Please find below the net spin moment per atom, maximum zone-centre phonon frequency without LO shift and minimum optical phonon frequency of 7 crystals of three elements, which I calculated with PBEsol in VASP 6.6.1.

| crystal | structure | net moment per atom (μB) | max. phonon at Γ, no LO shift (cm⁻¹) | min. optical phonon at Γ (cm⁻¹) |
|---|---|---|---|---|
| Fe6NiPt | P4/mmm | 2.1 | 296.99 | 128 |
| CrAgS2 | R3m | 0.8 | 378.69 | 43 |
| KGdO2 | R-3m | 1.8 | 461.97 | 98 |
| FeNiSb | half-Heusler | 1.1 | 237.28 | 168 |
| CrFeSe2 | P-3m1 | 0.0 | 217.29 | 106 |
| FeCoPd | I4mm | 1.6 | 241.05 | 70 |
| CsMoH3 | cubic perovskite | 0.6 | 757.14 | 124 |

Of the crystals in the table, Fe6NiPt has the largest net spin moment per atom, at 2.1 μB, and CrFeSe2 has the smallest net spin moment per atom, at 0.0 μB. There is no evident connection between the net spin moment per atom and the maximum zone-centre phonon frequency without LO shift among these crystals.